# Table of volume per atom and density of states near the Fermi level, crystals that contain boron

The table lists the volume per atom and density of states near the Fermi level of 17 crystals that contain boron. All values were calculated with PBEsol in VASP.

```
crystal           volume per atom (Å³)  DOS within 0.2 eV of the Fermi level (states/eV per atom)
MnCrB8 (P2/m)                      7.2                                                      0.214
CrFeB4 (P-6m2)                     7.7                                                      0.478
Cr3GaB4 (Pmmm)                     8.5                                                      0.556
AlGaFe4B4 (Cmmm)                   8.9                                                      0.486
WBC (P-6m2)                        9.0                                                      0.510
Ti4BN3 (Pm-3m)                     9.7                                                      0.359
MnFeMo4B4 (P4/m)                  10.3                                                      0.474
AlB2P2N (Imm2)                    11.5                                                      0.130
AlWB (Cmcm)                       11.5                                                      0.203
Pd4BC (I422)                      11.5                                                      0.409
CaSiBN (P4/nmm)                   12.5                                                      0.191
Ag3BO3 (R32)                      12.8                                                      0.240
B3SbP4 (P-4m2)                    14.7                                                      0.195
In2BAsN2 (Imm2)                   14.7                                                      0.025
CsB3C5 (Amm2)                     15.7                                                      0.183
In2BP3 (P3m1)                     20.6                                                      0.029
Ga3InBBi5 (R3m)                   30.6                                                      0.162
```

- Top of the range in volume per atom: Ga3InBBi5, 30.6 Å³. Bottom: MnCrB8, 7.2 Å³.
- A higher density of states near the Fermi level usually goes with a smaller volume per atom in this table.
- Compare WBC and MnCrB8. WBC has the higher density of states near the Fermi level, 0.510 states/eV per atom against 0.214 states/eV per atom. Its volume per atom, 9.0 Å³, is still larger than the 7.2 Å³ of MnCrB8.